**Calculated volume per atom and density for crystals that contain tin**

Below are calculated values of the volume per atom and density for 9 crystals that contain tin. The method throughout was RPBE+D4, run in VASP. The column of mean atomic mass comes from the chemical formula, not from the calculations.

```
crystal         structure  volume per atom (Å³)  mean atomic mass (u)  density (g/cm³)
SnO2                 Pa-3                  11.3                  50.2              7.4
SnO2             fluorite                  11.2                  50.2              7.5
SnO2               rutile                  12.4                  50.2              6.7
AlSn              WC type                  24.0                  72.8              5.0
SnSe2           CdI2 type                  24.7                  92.2              6.2
SnSe            rock salt                  26.3                  98.8              6.2
SnTe            CsCl type                  26.9                 123.2              7.6
SnTe            rock salt                  30.8                 123.2              6.6
CsSnI3   cubic perovskite                  48.4                 126.5              4.3
```

Taken across the table, the crystals with the higher mean atomic mass mostly show the larger volume per atom too. Mean volume per atom: 11.6 Å³ for the 3 crystals that contain oxygen, 30.2 Å³ for all the others. Volume per atom runs from 11.2 Å³ for SnO2 (fluorite) up to 48.4 Å³ for CsSnI3.